**Young's modulus, density of states near the Fermi level, elastic constant C44 and elastic constant C33 in crystals of three elements**

We use the unnamed code to calculate, with PBE+D3(BJ), the Young's modulus, density of states near the Fermi level, elastic constant C44 and elastic constant C33 of 11 crystals of three elements. The table collects the results.

| crystal | Young's modulus (GPa) | DOS within 0.2 eV of the Fermi level (states/eV per atom) | C44 (GPa) | C33 (GPa) |
|---|---|---|---|---|
| CuSnO2 (P4mm) | 39.35 | 0.4 | 3 | 13 |
| NaInI4 (P3m1) | 9.27 | 0.6 | 7 | 31 |
| PtPbS4 (P-3m1) | 55.51 | 0.2 | 9 | 34 |
| Nb2SnS6 (P-3m1) | 77.50 | 0.5 | 17 | 49 |
| Ti2SeS3 (P3m1) | 79.05 | 0.2 | 20 | 53 |
| Ti2Se3S (P3m1) | 76.26 | 0.3 | 21 | 57 |
| Ti3SeS5 (P3m1) | 81.58 | 0.2 | 21 | 57 |
| PtSnTe4 (P3m1) | 44.44 | 0.4 | 10 | 64 |
| NbTeSe (P-6m2) | 41.01 | 1.1 | 11 | 75 |
| Ni2TeSe (P4mm) | 78.63 | 0.9 | 29 | 79 |
| WPI (P6_3mc) | 150.18 | 0.2 | 51 | 155 |

Where the elastic constant C44 is higher, the Young's modulus tends to be higher too. Compare NbTeSe and PtPbS4. The elastic constant C44 of NbTeSe is higher, 11 GPa against 9 GPa, but its Young's modulus is lower: 41.01 GPa against 55.51 GPa.